# Table: shear modulus, mean nearest-neighbour distance, elastic constant C44 and elastic constant C12 for crystals that contain tantalum

The table lists 17 crystals that contain tantalum. For each, the shear modulus, mean nearest-neighbour distance, elastic constant C44 and elastic constant C12 come from SevenNet-l3i5 calculations run in SevenNet 0.13.0.

```
crystal	shear modulus (GPa)	mean nearest-neighbour distance (Å)	C44 (GPa)	C12 (GPa)
Zr2Ta3NbN6 (P-6m2)	146.11	2.217	146.85	192.2
Ta6AgAu (Pm-3)	36.04	2.694	20.24	139.4
Ta6CuAu (Pm-3)	49.04	2.655	34.71	135.5
TaNb (CsCl type)	10.43	2.876	3.29	161.9
TaMoN2 (P-3m1)	78.89	2.230	57.14	231.5
TaVWC3 (P3m1)	114.14	2.135	153.05	219.9
TaWC (R3m)	57.90	2.135	51.79	169.2
Ta2NbN3 (R32)	193.13	2.223	184.82	242.9
TaNb4Mo5 (P4/mmm)	44.10	2.806	41.35	189.8
Ta4AlTe8 (F-43m)	24.15	2.716	24.03	42.8
Ta2Al3Ni (P6_3/mmc)	76.83	2.592	69.10	98.1
TaNbN2 (P321)	121.00	2.096	153.03	230.4
Hf2Ta3C5 (R-3m)	163.48	2.260	187.69	173.0
TaWC (P3m1)	77.76	2.142	94.36	153.4
Ta3NbAl4 (I4/mmm)	29.55	2.864	48.60	164.5
TaTeF2 (P4/mmm)	37.13	2.222	17.69	11.4
Ta2Co9Mo (R3m)	67.74	2.480	58.35	215.3
```

As a tendency, a higher shear modulus goes with a higher elastic constant C44. Not every pair follows the tendency. Zr2Ta3NbN6 has a higher shear modulus than TaVWC3 (146.11 GPa against 114.14 GPa), yet its elastic constant C44 of 146.85 GPa is lower than the 153.05 GPa of TaVWC3. The elastic constant C44 ranges from 3.29 GPa for TaNb to 187.69 GPa for Hf2Ta3C5.